For 17 crystals of space group R3m that contain sulfur, the density and volume per atom were computed at the MACE-MPA-0 level in MACE 0.3.16 and are listed here. The mean atomic mass was not a result of the calculations. It follows from the formula.

| crystal | density (g/cm³) | mean atomic mass (u) | volume per atom (Å³) |
|---|---|---|---|
| Hg2TeS | 7.2 | 140.2 | 32.2 |
| Tl3AsS3 | 6.5 | 112.0 | 28.7 |
| MgHg4S5 | 6.2 | 98.7 | 26.3 |
| Cd4HgSe2S3 | 5.4 | 90.4 | 28.0 |
| Cd2SeS | 4.9 | 84.0 | 28.2 |
| ZnCdSeS | 4.8 | 72.2 | 24.8 |
| MgCd3S4 | 4.0 | 61.2 | 25.5 |
| Zn3Cd2S5 | 4.3 | 58.1 | 22.5 |
| BaTiS3 | 4.1 | 56.3 | 22.9 |
| Mg4Se3S | 2.9 | 45.8 | 26.2 |
| Na3SbSeS3 | 3.0 | 45.7 | 25.1 |
| AgCSN | 2.9 | 41.5 | 23.4 |
| Be4CdSe2S3 | 3.7 | 40.3 | 17.9 |
| Mg2SeS | 2.6 | 39.9 | 25.2 |
| AlCuS2 | 3.3 | 38.7 | 19.6 |
| ZnBeS2 | 3.3 | 34.6 | 17.3 |
| Mg5SeS4 | 2.3 | 32.9 | 24.1 |

Of the crystals in the table, Hg2TeS had the largest volume per atom (32.2 Å³) and ZnBeS2 the smallest volume per atom (17.3 Å³). As a tendency, a higher mean atomic mass went with a larger volume per atom in this table. An exception to this was found in Zn3Cd2S5 compared with Mg2SeS: 58.1 u against 39.9 u for the mean atomic mass, which is higher for Zn3Cd2S5, but 22.5 Å³ against 25.2 Å³ for the volume per atom, which is smaller for Zn3Cd2S5. Be4CdSe2S3 and Mg2SeS had nearly the same mean atomic mass (40.3 u and 39.9 u) but clearly different volumes per atom (17.9 Å³ and 25.2 Å³). The mean volume per atom was 28.8 Å³ among the 3 crystals that contain mercury and 23.7 Å³ among the rest.